Table of band gap, density of states near the Fermi level, density and lattice parameter a for crystals of space group P4mm that contain oxygen

All entries in the table come from rVV10 calculations in VASP and give the band gap, density of states near the Fermi level, density and lattice parameter a of 7 crystals of space group P4mm that contain oxygen.

| crystal | band gap (eV) | DOS within 0.2 eV of the Fermi level (states/eV per atom) | density (g/cm³) | a (Å) |
|---|---|---|---|---|
| ZnFeO2 | 0.0 | 0.559 | 5.8 | 3.8620 |
| CdCu2SnO4 | 0.0 | 0.311 | 6.0 | 3.8869 |
| ZnCuO2 | 0.0 | 0.244 | 5.4 | 3.9083 |
| HfCdCu2O4 | 0.0 | 0.210 | 7.8 | 3.9775 |
| CdAg2SnO4 | 0.0 | 0.347 | 6.7 | 4.2752 |
| CdAu2SnO4 | 0.0 | 0.254 | 8.8 | 4.3149 |
| ZrNbPb2O6 | 0.0 | 0.489 | 7.9 | 5.9134 |

A larger lattice parameter a mostly goes with a higher density, though not in every case. ZnCuO2 runs against this trend: its lattice parameter a is larger than that of ZnFeO2 (3.9083 Å against 3.8620 Å), yet its density is lower (5.4 g/cm³ against 5.8 g/cm³). ZnCuO2 and HfCdCu2O4 have nearly the same lattice parameter a, 3.9083 Å and 3.9775 Å, but their density differs clearly, 5.4 g/cm³ against 7.8 g/cm³.